For 10 films that contain aluminium I computed the ionisation energy, mean nearest-neighbour distance, electron affinity and band gap with PBE in GPAW 26.7.0. The table gives the results.

| crystal | crystal structure | film | ionisation energy (eV) | mean nearest-neighbour distance (Å) | electron affinity (eV) | band gap (eV) |
|---|---|---|---|---|---|---|
| AlGa4As5(010) | Cm | 6.1 Å | 5.1 | 2.48 | 4.74 | 0.36 |
| Al5AsP4(100) | I-4 | 17.6 Å | 5.1 | 2.37 | 4.56 | 0.58 |
| Al3AsP2(010) | Imm2 | 17.8 Å | 5.5 | 2.39 | 4.47 | 1.00 |
| CaMgAl4Si4(11-20) | – | 8 Å, Mg at the surface | 4.3 | 2.57 | 4.18 | 0.15 |
| AlGa2SbAs2(010) | Imm2 | 12.5 Å | 4.7 | 2.52 | 4.07 | 0.66 |
| AlGa3SbAs3(11-20) | P3m1 | 10.3 Å | 4.9 | 2.50 | 3.95 | 0.96 |
| AlGaSbAs(11-20) | P3m1 | 8.5 Å | 5.1 | 2.52 | 3.92 | 1.15 |
| AlGaInAs3(010) | Imm2 | 4.2 Å | 5.2 | 2.47 | 3.87 | 1.35 |
| AlAs(10-10) | wurtzite | 7.0 Å | 5.4 | 2.43 | 3.77 | 1.62 |
| YAl3N4(010) | Cm | 6.6 Å | 4.4 | 1.89 | 2.38 | 2.01 |

The largest electron affinity I found is that of AlGa4As5(010) (4.74 eV). The smallest electron affinity is that of YAl3N4(010) (2.38 eV). Broadly, the electron affinity falls as the band gap rises across the table, though not in every case. One exception is Al5AsP4(100): its band gap is larger than that of CaMgAl4Si4(11-20) (0.58 eV against 0.15 eV), yet its electron affinity is larger (4.56 eV against 4.18 eV). I find a further exception in AlGa2SbAs2(010) and Al3AsP2(010). For AlGa2SbAs2(010) I get a band gap of 0.66 eV and an electron affinity of 4.07 eV, whereas Al3AsP2(010), with the larger band gap of 1.00 eV, has an electron affinity of 4.47 eV, which is larger.